Each of the 20 crystals that contain tungsten in the table was calculated with PBE using VASP, and the columns give their density and volume per atom.

| crystal | density (g/cm³) | volume per atom (Å³) |
|---|---|---|
| W3O4 (Pm-3m) | 12.92 | 11.30 |
| RuW3 (I4/mmm) | 17.18 | 15.77 |
| WB5 (P6/mmm) | 8.96 | 7.35 |
| W2S (P6/mmm) | 13.21 | 16.75 |
| HfW2Te2 (I4/mmm) | 11.81 | 22.54 |
| WS2 (P1) | 6.54 | 20.98 |
| WI (CsCl type) | 13.43 | 19.21 |
| WBrF3 (cubic perovskite) | 7.39 | 14.41 |
| W2S3 (P-3m1) | 9.60 | 16.04 |
| W3Mo (Cmmm) | 16.76 | 16.04 |
| WCl5 (F-43m) | 5.02 | 19.90 |
| WTe (P4/mmm) | 13.93 | 18.57 |
| Zr3W3Pb (Pm-3m) | 10.14 | 24.16 |
| W2Ge (P6/mmm) | 14.55 | 16.75 |
| W2Sn (I4/mmm) | 15.29 | 17.61 |
| W3Cl (P6_3/mmc) | 15.15 | 16.08 |
| ZnW2 (cubic Laves) | 13.67 | 17.53 |
| WSi2C3 (Cmc2_1) | 6.80 | 11.23 |
| TaW2Ge3 (P6/mmm) | 12.04 | 17.62 |
| WCl (Cmmm) | 10.80 | 16.85 |

No clear trend links the density to the volume per atom among the entries listed. It is useful to keep in mind that density equals the mean atomic mass over the volume per atom. If the mass is given in u and the volume in Å³, a factor of 1.6605 converts the result to g/cm³. Of the crystals listed, Zr3W3Pb has the largest volume per atom, 24.16 Å³, and WB5 the smallest, 7.35 Å³.